## Computed effective electron mass and minimum direct gap of crystals that contain phosphorus

The data set covers 9 crystals that contain phosphorus. For each crystal it gives effective electron mass and minimum direct gap, calculated with RPBE using SIESTA. The crystal structures were relaxed with PBE before these calculations.

```
crystal             electron mass (mₑ)  minimum direct gap (eV)
BaSr2P2O8 (R-3m)                 0.435                      5.6
K2Zn3P2Br2 (Ima2)                0.292                      2.6
Al2B2PN3 (Cm)                    0.501                      1.8
Al2AsP (Pm)                      0.321                      1.5
Ga2B2PN3 (Cm)                    0.331                      1.2
Al2Ga4As3P3 (P3m1)               0.156                      1.0
Al2In4As3P3 (P3m1)               0.063                      0.6
In5AsP4 (Imm2)                   0.040                      0.5
Ga2In3As2P3 (Imm2)               0.038                      0.4
```

The minimum direct gap ranges from 0.4 eV for Ga2In3As2P3 to 5.6 eV for BaSr2P2O8. Crystals with a larger minimum direct gap mostly have a larger effective electron mass as well. K2Zn3P2Br2 and Ga2B2PN3 run against this tendency. The minimum direct gap of K2Zn3P2Br2 is larger, at 2.6 eV against 1.2 eV. Yet its effective electron mass is smaller, at 0.292 mₑ against 0.331 mₑ. For the 5 crystals that contain arsenic, the minimum direct gap averages 0.8 eV. For all others it averages 2.8 eV.